# Crystals that contain bismuth: calculated volume per atom and density

The following values of volume per atom and density were obtained from r2SCAN calculations in GPAW for 11 crystals that contain bismuth.

\begin{tabular}{lrr}
\hline
crystal & volume per atom (Å³) & density (g/cm³) \\
\hline
Cu3Bi (Fm-3m) & 15.98 & 10.38 \\
LiHg2Bi (Heusler) & 24.97 & 10.26 \\
InBi (rock salt) & 30.66 & 8.77 \\
TiRu2BiO6 (R3) & 11.77 & 7.83 \\
Ag3Bi2SbSe6 (P-3m1) & 24.48 & 7.56 \\
GaBi (zinc blende) & 31.90 & 7.25 \\
GaInBiAs (P-4m2) & 30.04 & 6.47 \\
Al2GaBi3 (Imm2) & 32.16 & 6.46 \\
CsZnBi (P4/nmm) & 35.90 & 6.28 \\
Ba3BiN (Pm-3m) & 34.67 & 6.08 \\
YBi3Cl12 (Im-3m) & 38.54 & 3.07 \\
\hline
\end{tabular}

The largest volume per atom in the table belongs to YBi3Cl12, at 38.54 Å³, and the smallest to TiRu2BiO6, at 11.77 Å³. The density broadly runs against the volume per atom: where the volume per atom is larger, the density is mostly lower.

An exception is found in LiHg2Bi and TiRu2BiO6: although the volume per atom of LiHg2Bi is larger (24.97 Å³ against 11.77 Å³), its density is higher than that of TiRu2BiO6 (10.26 g/cm³ against 7.83 g/cm³). LiHg2Bi is denser than TiRu2BiO6 despite its larger volume per atom. Since density equals the mean atomic mass over the volume per atom, this follows from the heavier atoms of LiHg2Bi, whose mean mass is 154.3 u against 55.5 u.